# Net spin moment per atom and density of states near the Fermi level for a set of crystals of the WC type

The entries in the table are the net spin moment per atom and density of states near the Fermi level of 10 crystals of the WC type, computed with r2SCAN in VASP 6.6.1. The atomic positions and cell shapes had already been relaxed with PBEsol before the present calculations.

```
crystal  net moment per atom (μB)  DOS within 0.2 eV of the Fermi level (states/eV per atom)
MnCo                          0.0                                                      1.276
NiPt                          0.6                                                      1.194
CuRh                          0.3                                                      0.987
TaCo                          0.7                                                      0.922
CoNi                          1.3                                                      0.918
CoPt                          1.1                                                      0.862
FePt                          1.6                                                      0.818
CoRh                          1.3                                                      0.773
FeNi                          1.7                                                      0.681
CoAg                          0.9                                                      0.476
```

Of the crystals listed, FeNi has the largest net spin moment per atom, 1.7 μB, and MnCo the smallest, 0.0 μB. Crystals with a higher density of states near the Fermi level tend to have a smaller net spin moment per atom, although the trend is not without exceptions. An exception is found in FePt and CoAg, where the crystal with the higher density of states near the Fermi level, FePt (0.818 states/eV per atom against 0.476 states/eV per atom), has the larger net spin moment per atom, 1.6 μB against 0.9 μB.